# Elemental crystals compared by elastic constant C44, Fermi velocity and mean nearest-neighbour distance

Each row gives one of 8 elemental crystals. The columns hold the elastic constant C44, Fermi velocity and mean nearest-neighbour distance, as calculated with PBEsol in the unnamed plane-wave code.

```
crystal  structure  C44 (GPa)  mean Fermi velocity (×10⁵ m/s)  mean nearest-neighbour distance (Å)
Cs             bcc       1.47                           5.333                                5.205
Li             fcc      11.44                           7.958                                3.056
Sr             bcc      15.82                           2.881                                4.051
Ag        P6_3/mmc      30.18                          13.634                                2.854
Pd             hcp      32.53                           2.549                                2.719
Hf          P6/mmm      50.84                           3.654                                2.914
Cr             bcc     107.19                           5.453                                2.437
Os             hcp     276.13                           7.990                                2.669
```

The elastic constant C44 tends to fall as the mean nearest-neighbour distance rises. Some crystals do not follow this. Compare Sr with Li. The mean nearest-neighbour distance of Sr is larger, at 4.051 Å versus 3.056 Å. Its elastic constant C44, at 15.82 GPa versus 11.44 GPa, is higher all the same. Cs has the largest mean nearest-neighbour distance in the table, at 5.205 Å. Cr has the smallest, at 2.437 Å. Pd and Os match closely in mean nearest-neighbour distance (2.719 Å, 2.669 Å). Their elastic constant C44 values of 32.53 GPa and 276.13 GPa do not.